Table contents: lattice parameter c and lattice parameter b of 11 crystals of space group Fmmm that contain fluorine, from PBE+U calculations performed with VASP 6.6.1.

```
crystal      c (Å)  b (Å)
Cs3Co2F7    23.371   6.11
Cs2KCo2F7   23.079   6.00
CsRb2Co2F7  22.423   6.02
Rb2KCo2F7   22.104   5.91
Rb2NaCo2F7  21.871   5.86
CsK2Co2F7   21.727   5.96
K2NaCo2F7   21.172   5.80
CsNa2Co2F7  20.208   5.91
RbNa2Co2F7  19.990   5.84
KNa2Co2F7   19.857   5.80
Na3Co2F7    19.634   5.75
```

A larger lattice parameter b is mostly accompanied by a larger lattice parameter c. CsK2Co2F7 deviates from this trend: its lattice parameter b (5.96 Å) exceeds that of Rb2KCo2F7 (5.91 Å), yet its lattice parameter c (21.727 Å) is smaller than that of Rb2KCo2F7 (22.104 Å). Moving down the group, the lattice parameter c grows without interruption (CsNa2Co2F7 20.208 Å, CsK2Co2F7 21.727 Å, CsRb2Co2F7 22.423 Å). The lattice parameter c ranges from 19.634 Å for Na3Co2F7 to 23.371 Å for Cs3Co2F7. Averaged over the 6 crystals that contain sodium, the lattice parameter c is 20.455 Å. The other crystals average 22.541 Å.